The table below lists the elastic constant C11 and density of 9 crystals that contain molybdenum, calculated with PBEsol in VASP 6.6.1.

```json
[
  {"crystal": "V2WMo", "structure": "Heusler", "C11 (GPa)": 408.13, "density (g/cm³)": 11.2},
  {"crystal": "W5Mo3", "structure": "R32", "C11 (GPa)": 462.68, "density (g/cm³)": 15.8},
  {"crystal": "CaMoSe4", "structure": "I4_1/a", "C11 (GPa)": 60.03, "density (g/cm³)": 4.7},
  {"crystal": "HfMoSi", "structure": "P3m1", "C11 (GPa)": 214.81, "density (g/cm³)": 9.7},
  {"crystal": "Ru3Mo", "structure": "Cu3Au type", "C11 (GPa)": 482.79, "density (g/cm³)": 12.0},
  {"crystal": "CrMoC2", "structure": "P4/mmm", "C11 (GPa)": 525.10, "density (g/cm³)": 7.6},
  {"crystal": "Fe3Mo", "structure": "Cu3Au type", "C11 (GPa)": 376.54, "density (g/cm³)": 9.7},
  {"crystal": "MoB3", "structure": "R-3m", "C11 (GPa)": 617.79, "density (g/cm³)": 5.9},
  {"crystal": "TiAlWMo", "structure": "F-43m", "C11 (GPa)": 221.45, "density (g/cm³)": 9.6}
]
```

In the table, MoB3 has the highest elastic constant C11 and CaMoSe4 the lowest, with values of 617.79 GPa and 60.03 GPa respectively. The density does not appear to follow the elastic constant C11 in any clear way across this table.